This entry collects the band gap, volume per atom and density of 9 crystals of space group P4/mmm that contain oxygen. The values are results of optB88-vdW calculations performed with CP2K.

```
crystal     band gap (eV)  volume per atom (Å³)  density (g/cm³)
KLaTi2O6              1.8                  12.1            5.068
NaLaZr2O6             3.1                  14.0            5.205
Sr2TiNbO6             0.0                  12.9            5.321
Sr2ZrNbO6             0.0                  14.0            5.396
WMoO6                 0.0                  13.8            5.632
Ba3HfSn2O9            1.0                  14.8            7.279
HfSn3O6               1.9                  14.1            7.438
LuBi2ClO4             1.1                  17.1            8.418
ZrTaPb2O6             0.0                  14.2            9.133
```

Crystals with a larger volume per atom tend, on the whole, to have a higher density as well. The tendency does not hold for NaLaZr2O6 and WMoO6. With a volume per atom of 14.0 Å³, NaLaZr2O6 lies above WMoO6 at 13.8 Å³, yet the density of NaLaZr2O6 is lower, with 5.205 g/cm³ against 5.632 g/cm³. In units of g/cm³, the density is 1.6605 times the mean atomic mass in u divided by the volume per atom in Å³. The density ranges from 5.068 g/cm³ for KLaTi2O6 to 9.133 g/cm³ for ZrTaPb2O6.